Calculated density, mean nearest-neighbour distance and formation energy of crystals that contain niobium

For 13 crystals that contain niobium we calculated the density, mean nearest-neighbour distance and formation energy with PBEsol in VASP, and the results are in the table below. Keep in mind that the mean atomic mass is worked out from the formula alone.

```
crystal                density (g/cm³)  mean nearest-neighbour distance (Å)  formation energy (eV/atom)  mean atomic mass (u)
LiNbO3 (Pnma)                    4.693                                 1.98                      −2.650                 29.57
TaNbAl2O8 (Cm)                   5.357                                 1.86                      −2.992                 37.98
Nb3RuO8 (R-3)                    6.822                                 2.03                      −2.190                 42.32
Nb6AlSiC4 (P-6m2)                7.058                                 2.28                      −0.640                 55.05
TaNbAg2O6 (R3)                   8.125                                 2.02                      −1.989                 58.56
NbGe2 (P6_222)                   8.311                                 2.66                      −0.444                 79.39
ZrNbPb2O6 (P4mm)                 8.319                                 2.12                      −2.304                 69.45
TaNb3Ge4Sb2As2 (I4mm)            8.947                                 2.69                      −0.416                 95.30
NbW3Si7Ge (I4mm)                 9.158                                 2.62                      −0.423                 76.14
Zr2TaNbC2N2 (Pm)                 9.205                                 2.22                      −1.238                 63.54
NbV5Pt2 (P-4m2)                 10.896                                 2.47                      −0.418                 92.22
TaNbCo4 (P-6m2)                 11.575                                 2.47                      −0.228                 84.93
Ta2NbC3 (P-62m)                 11.979                                 2.26                      −0.235                 81.81
```

There is a rough trend that the mean nearest-neighbour distance is larger where the mean atomic mass is higher. ZrNbPb2O6 and Nb6AlSiC4 go the other way. Although the mean atomic mass of ZrNbPb2O6 (69.45 u) is higher than that of Nb6AlSiC4 (55.05 u), the mean nearest-neighbour distance of ZrNbPb2O6 (2.12 Å) is smaller than that of Nb6AlSiC4 (2.28 Å). TaNb3Ge4Sb2As2 comes out with the largest mean nearest-neighbour distance, at 2.69 Å, while TaNbAl2O8 has the smallest mean nearest-neighbour distance, at 1.86 Å.